Calculated values of formation energy, elastic constant C33 and shear modulus follow for 11 crystals of three elements. Method: MACE-MPA-0. Program: MACE 0.3.16.

\begin{tabular}{lrrrr}
\hline
crystal & structure & formation energy (eV/atom) & C33 (GPa) & shear modulus (GPa) \\
\hline
Zr2Ta3C5 & R-3m & -0.756 & 579 & 206 \\
Hf3C2N & P-3m1 & -1.347 & 489 & 191 \\
ScAlN2 & R-3m & -1.551 & 470 & 136 \\
Al2CuRu & P4mm & -0.500 & 224 & 83 \\
ScBO3 & R-3c & -3.180 & 177 & 76 \\
ZrSiN2 & P4/mmm & -0.517 & 405 & 49 \\
Al6Cu2Ru & I4/mmm & -0.250 & 143 & 40 \\
Sc2TeO6 & R-3 & -2.530 & 164 & 38 \\
Hf3As2S3 & P-62m & -1.100 & 130 & 33 \\
AlGa4Sb5 & I-4 & -0.166 & 71 & 26 \\
MgPb6Se7 & R-3m & -0.649 & 70 & 21 \\
\hline
\end{tabular}

In most cases, a higher shear modulus goes with a higher elastic constant C33. Al2CuRu and ZrSiN2 go against this. Al2CuRu has the higher shear modulus (83 GPa against 49 GPa), yet its elastic constant C33 is lower: 224 GPa against 405 GPa.